Computed elastic constant C12, maximum zone-centre phonon frequency without LO shift, elastic constant C13 and formation energy for crystals that contain aluminium

This entry gives the calculated elastic constant C12, maximum zone-centre phonon frequency without LO shift, elastic constant C13 and formation energy for 8 crystals that contain aluminium, obtained with PET-MAD-S 1.6 in UPET 0.3.1. Whether all of these crystals can be made does not follow from such calculations. Some exist only on paper.

```json
[
  {"crystal": "AlInSbN", "structure": "R3m", "C12 (GPa)": 46, "max. phonon at Γ, no LO shift (cm⁻¹)": 683.03, "C13 (GPa)": 46.7, "formation energy (eV/atom)": -0.105},
  {"crystal": "Al2InBAs4", "structure": "R3m", "C12 (GPa)": 44, "max. phonon at Γ, no LO shift (cm⁻¹)": 623.76, "C13 (GPa)": 39.2, "formation energy (eV/atom)": -0.220},
  {"crystal": "AlGa2SbP2", "structure": "I-4m2", "C12 (GPa)": 26, "max. phonon at Γ, no LO shift (cm⁻¹)": 413.07, "C13 (GPa)": 49.2, "formation energy (eV/atom)": -0.437},
  {"crystal": "Al3B2As2N3", "structure": "R3m", "C12 (GPa)": 129, "max. phonon at Γ, no LO shift (cm⁻¹)": 971.03, "C13 (GPa)": 11.1, "formation energy (eV/atom)": -0.499},
  {"crystal": "Hf3TiAl2C2", "structure": "P3m1", "C12 (GPa)": 48, "max. phonon at Γ, no LO shift (cm⁻¹)": 620.78, "C13 (GPa)": 65.4, "formation energy (eV/atom)": -0.786},
  {"crystal": "NbAl2WN4", "structure": "P3m1", "C12 (GPa)": 149, "max. phonon at Γ, no LO shift (cm⁻¹)": 843.70, "C13 (GPa)": 126.5, "formation energy (eV/atom)": -0.958},
  {"crystal": "AlN", "structure": "wurtzite", "C12 (GPa)": 118, "max. phonon at Γ, no LO shift (cm⁻¹)": 733.56, "C13 (GPa)": 96.5, "formation energy (eV/atom)": -1.649},
  {"crystal": "LiZnAlF6", "structure": "P312", "C12 (GPa)": 66, "max. phonon at Γ, no LO shift (cm⁻¹)": 571.67, "C13 (GPa)": 67.8, "formation energy (eV/atom)": -3.314}
]
```

AlInSbN shows the highest formation energy in the table, at -0.105 eV/atom, while LiZnAlF6 shows the lowest formation energy, at -3.314 eV/atom. A higher formation energy generally goes along with a lower elastic constant C13 in this table, although the trend is not strict. Against the trend, the elastic constant C13 of AlInSbN is higher than that of Al3B2As2N3, 46.7 GPa against 11.1 GPa, although its formation energy is higher, -0.105 eV/atom against -0.499 eV/atom.